# Table of change in volume per atom, density of states near the Fermi level and distance to the site's neighbours for point defects in crystals that contain bismuth

We calculated the change in volume per atom, density of states near the Fermi level and distance to the site's neighbours of 6 point defects in crystals that contain bismuth with PBEsol, using VASP 6.6.1, and the results are given below.

<table>
<tr><th>crystal</th><th>crystal structure</th><th>defect</th><th>change in volume (%)</th><th>DOS within 0.4 eV of the Fermi level (states/eV per atom)</th><th>mean distance to neighbours (Å)</th></tr>
<tr><td>In3Bi2Sb</td><td>P3m1</td><td>16.7% Ge</td><td>−1.749</td><td>0.19</td><td>2.78</td></tr>
<tr><td>Cu2AuBi3</td><td>P-3m1</td><td>8.33% Li</td><td>0.200</td><td>0.41</td><td>2.82</td></tr>
<tr><td>LuBi</td><td>rock salt</td><td>6.25% Si</td><td>−1.294</td><td>0.18</td><td>2.87</td></tr>
<tr><td>SrHfNi2Bi2</td><td>R3m</td><td>25% Al</td><td>7.813</td><td>0.38</td><td>2.89</td></tr>
<tr><td>InBi</td><td>P4/nmm</td><td>12.5% Ge</td><td>−1.070</td><td>0.36</td><td>3.41</td></tr>
<tr><td>Ba2Bi</td><td>I4/mmm</td><td>10% Sn</td><td>0.001</td><td>0.60</td><td>3.64</td></tr>
</table>

Ba2Bi with 10% Sn had the highest density of states near the Fermi level, 0.60 states/eV per atom, and LuBi with 6.25% Si the lowest, 0.18 states/eV per atom. As a tendency, crystals with a larger change in volume per atom also showed a higher density of states near the Fermi level. A counterexample was SrHfNi2Bi2 with 25% Al compared with Ba2Bi with 10% Sn. Its change in volume per atom of 7.813 % exceeded the 0.001 % of Ba2Bi with 10% Sn, but its density of states near the Fermi level of 0.38 states/eV per atom was lower than the 0.60 states/eV per atom of Ba2Bi with 10% Sn.